### A table of mean nearest-neighbour distance and surface energy for films with (010) faces that contain nitrogen

For this exercise we take 16 films with (010) faces that contain nitrogen and tabulate their mean nearest-neighbour distance and surface energy, values that were calculated with PET-OMat-S using UPET 0.3.1.

\begin{tabular}{lrrrr}
\hline
crystal & crystal structure & film & mean nearest-neighbour distance (Å) & surface energy (J/m²) \\
\hline
In4As2PN(010) & Cm & 6.2 Å & 2.38 & 0.52 \\
YScInN3(010) & Imm2 & 7.1 Å & 2.29 & 0.88 \\
ZrHfWN3(010) & Imm2 & 8.9 Å & 2.19 & 0.97 \\
TaNbCN(010) & Pmm2 & 11.0 Å & 2.17 & 1.09 \\
HfNb2CN2(010) & Imm2 & 8.8 Å & 2.16 & 1.24 \\
ZrHfTiN3(010) & Imm2 & 4.5 Å & 2.15 & 1.20 \\
TiNb2N3(010) & Cmcm & 7.6 Å & 2.14 & 1.74 \\
Hf2VCN2(010) & Imm2 & 8.9 Å & 2.14 & 1.17 \\
Y2Sc3AlN6(010) & C2/m & 9.7 Å & 2.09 & 2.00 \\
HfTi2CN2(010) & Imm2 & 4.3 Å & 2.08 & 1.40 \\
GaIn3N4(010) & Cm & 8.6 Å & 2.04 & 1.25 \\
Sc3AlN4(010) & C2/m & 4.6 Å & 2.02 & 2.71 \\
YAl2GaN4(010) & C2/m & 4.6 Å & 2.02 & 2.10 \\
CdGeN2(010) & Pna2\_1 & 6.9 Å & 1.92 & 1.30 \\
ZnGeN2(010) & P2\_1/c & 12.7 Å & 1.89 & 1.23 \\
Si2GeN4(010) & P2\_1/m & 5.9 Å & 1.70 & 2.32 \\
\hline
\end{tabular}

The surface energy ranges from 0.52 J/m² for In4As2PN(010) up to 2.71 J/m² for Sc3AlN4(010). Broadly speaking, the crystals with a larger mean nearest-neighbour distance are those with a lower surface energy, though the link is a tendency rather than a rule.

Y2Sc3AlN6(010) and ZnGeN2(010) go against this tendency. Y2Sc3AlN6(010) has the larger mean nearest-neighbour distance (2.09 Å against 1.89 Å), yet its surface energy is higher: 2.00 J/m² against 1.23 J/m². Although the mean nearest-neighbour distance of GaIn3N4(010) (2.04 Å) is close to that of Sc3AlN4(010) (2.02 Å), the two crystals differ clearly in surface energy, with 1.25 J/m² and 2.71 J/m². Taking the 3 crystals that contain aluminium as one group, we find a mean surface energy of 2.27 J/m², and for all other crystals 1.25 J/m².